Collected here are the maximum atomic spin moment and band gap of 10 crystals that contain oxygen. None of the values is taken from experiment, since each was obtained in an LDA+U calculation with SIESTA. The structures used here were not relaxed in the present calculations but had previously been relaxed with PBEsol.

| crystal | max. spin moment of an atom (μB) | band gap (eV) |
|---|---|---|
| MnSO4 (Cmcm) | 4.649 | 3.6 |
| NiCO3 (R-3c) | 1.667 | 3.6 |
| LiCrO2 (C2/m) | 2.659 | 2.6 |
| NaCrO2 (C2/m) | 2.734 | 2.5 |
| CoCO3 (R-3c) | 2.630 | 1.9 |
| BaMnO3 (P6_3cm) | 2.962 | 1.5 |
| BaMnO3 (P6_3mc) | 2.952 | 1.4 |
| KCoO2 (P4/nmm) | 2.866 | 1.4 |
| VMnCuO4 (Cmcm) | 4.465 | 1.1 |
| SrTi2B2O7 (R32) | 0.947 | 0.5 |

In the present set, the band gap varies without any clear dependence on the maximum atomic spin moment.